### Crystals of two elements: density and longitudinal speed of sound

For 10 crystals of two elements, the density and longitudinal speed of sound were calculated with HISS in the unnamed code, and the results are collected below. The mean atomic mass listed here follows from the formula and is not an outcome of the calculations.

```
crystal     structure  density (g/cm³)  mean atomic mass (u)  longitudinal speed of sound (km/s)
Na3P        ReO3 type            1.009                 24.99                                 4.9
Al2Ru            Cmcm            6.363                 51.68                                 7.2
Cd2Si    antifluorite            6.379                 84.30                                 4.0
Al2Ru            Fddd            6.380                 51.68                                 7.6
AlAg          WC type            6.742                 67.43                                 4.8
NiGe2        fluorite            7.543                 67.98                                 4.9
Lu2C             R-3m            9.589                120.65                                 4.0
TaNb             R-3m           12.396                136.93                                 4.9
Au3N        ReO3 type           12.958                151.23                                 3.5
NbAu3          P4/mmm           16.363                170.95                                 3.8
```

- Crystals with a higher longitudinal speed of sound tend to have a lower mean atomic mass.
- Not every pair fits, however. Compared with Cd2Si, TaNb has the higher longitudinal speed of sound, 4.9 km/s against 4.0 km/s, and still its mean atomic mass of 136.93 u is higher than the 84.30 u of Cd2Si.
- At 7.6 km/s, the longitudinal speed of sound of Al2Ru (Fddd) is the highest in the table. At the other end stands Au3N, whose longitudinal speed of sound of 3.5 km/s is the lowest.
- If we separate the 3 crystals that contain aluminium from the rest, their mean longitudinal speed of sound is 6.5 km/s, compared with 4.3 km/s for the rest.